The table below lists the density, minimum direct gap and volume per atom of 11 crystals that contain magnesium, all calculated with LDA in CP2K 2026.2.

| crystal | structure | density (g/cm³) | minimum direct gap (eV) | volume per atom (Å³) |
|---|---|---|---|---|
| MgHgTe2 | R3m | 5.952 | 0.315 | 33.5 |
| Mg6Te5Se | Cmmm | 4.782 | 0.389 | 25.0 |
| MgCd4Te3Se2 | I-4m2 | 5.493 | 0.669 | 30.7 |
| Mg3HgSe2S2 | P3m1 | 4.163 | 0.921 | 24.7 |
| KMgAs | P4/nmm | 3.019 | 1.311 | 25.4 |
| MgSiAs2 | Pna2_1 | 3.652 | 1.668 | 23.0 |
| Mg2TeSe | I-42d | 3.618 | 2.115 | 29.3 |
| Mg2NCl | R-3m | 2.971 | 2.178 | 13.7 |
| Mg3Zn2O5 | R-3m | 5.045 | 2.391 | 9.3 |
| LaYMgO4 | I4mm | 6.078 | 2.731 | 12.3 |
| MgAl2H8 | P-3m1 | 1.136 | 4.641 | 11.5 |

The largest minimum direct gap in the table belongs to MgAl2H8, at 4.641 eV, and the smallest to MgHgTe2, at 0.315 eV. There is a tendency, rather than a strict rule, for a larger volume per atom to accompany a smaller minimum direct gap. The trend does not hold for Mg2TeSe and Mg3HgSe2S2. Although the volume per atom of Mg2TeSe is larger (29.3 Å³ against 24.7 Å³), its minimum direct gap of 2.115 eV is larger than the 0.921 eV of Mg3HgSe2S2. The mean minimum direct gap is 0.872 eV among the 4 crystals that contain tellurium and 2.263 eV among those that do not. A word of caution: calculations like these cannot establish that every crystal listed can be made, and some exist only on paper.